Distance to the site's neighbours, gap between filled and empty levels and change in volume per atom of bromine-doped crystals that contain germanium

For this exercise I calculated the distance to the site's neighbours, gap between filled and empty levels and change in volume per atom of 11 bromine-doped crystals that contain germanium with r2SCAN, running the unnamed code, and collected the results in the table below.

| crystal | crystal structure | defect | mean distance to neighbours (Å) | gap between filled and empty levels (eV) | change in volume (%) |
|---|---|---|---|---|---|
| Ag2HgGeTe3S | Cm | Br-doped, cell of 32 atoms | 2.77 | 0.00 | 3.0 |
| Ge | diamond | Br-doped, cell of 54 atoms | 2.78 | 0.00 | 2.1 |
| Ge4Te3S | Cm | Br-doped, cell of 32 atoms | 2.95 | 0.00 | 0.9 |
| GeNi2O4 | spinel | Br-doped, cell of 28 atoms | 2.37 | 0.00 | 5.7 |
| CdCu2GeS4 | Pmn2_1 | Br-doped, cell of 32 atoms | 2.66 | 0.21 | 2.4 |
| GeSnSeS3 | C2/m | Br-doped, cell of 24 atoms | 2.88 | 0.00 | 1.8 |
| GeO2 | P4_12_12 | Br-doped, cell of 24 atoms | 2.66 | 1.09 | 17.7 |
| GeS2 | I-42d | Br-doped, cell of 48 atoms | 2.50 | 0.55 | 2.0 |
| CdGeP2 | I-42d | Br-doped, cell of 32 atoms | 2.81 | 0.60 | 2.2 |
| GeSnSb2Te5 | Cm | Br-doped, cell of 36 atoms | 3.17 | 0.00 | 0.4 |
| HfGeSe | P4/nmm | Br-doped, cell of 48 atoms | 2.91 | 0.00 | 0.4 |

I see a tendency for change in volume per atom and distance to the site's neighbours to move in opposite directions, with some exceptions. There are exceptions, such as Br-doped Ag2HgGeTe3S and Br-doped GeS2: Br-doped Ag2HgGeTe3S has the larger change in volume per atom (3.0 % against 2.0 %), yet its distance to the site's neighbours is larger (2.77 Å against 2.50 Å).